The density and volume per atom of 9 crystals of space group Amm2 were calculated with PBE in VASP and are gathered in the table that follows.

| crystal | density (g/cm³) | volume per atom (Å³) |
|---|---|---|
| ErSc2Sb3 | 6.95 | 24.8 |
| Al3WB2 | 6.73 | 11.8 |
| GaSb2 | 6.62 | 26.2 |
| BaTlN | 6.17 | 31.9 |
| Zr11Al6Si6 | 4.89 | 19.7 |
| MoH6 | 3.20 | 7.6 |
| Al3Si2I | 3.09 | 23.7 |
| BaMg6Cd | 2.97 | 27.7 |
| BeB2P3 | 2.45 | 14.0 |

The highest density in the set belongs to ErSc2Sb3 (6.95 g/cm³), and the lowest belongs to BeB2P3 (2.45 g/cm³). Plotted against each other, the density and the volume per atom of these crystals scatter without a clear trend. The densities here are computed as the mean atomic mass in u divided by the volume per atom in Å³, times 1.6605 to convert to g/cm³. A near match in density (6.73 g/cm³ for Al3WB2, 6.62 g/cm³ for GaSb2) does not carry over to the volume per atom, which is 11.8 Å³ for Al3WB2 and 26.2 Å³ for GaSb2.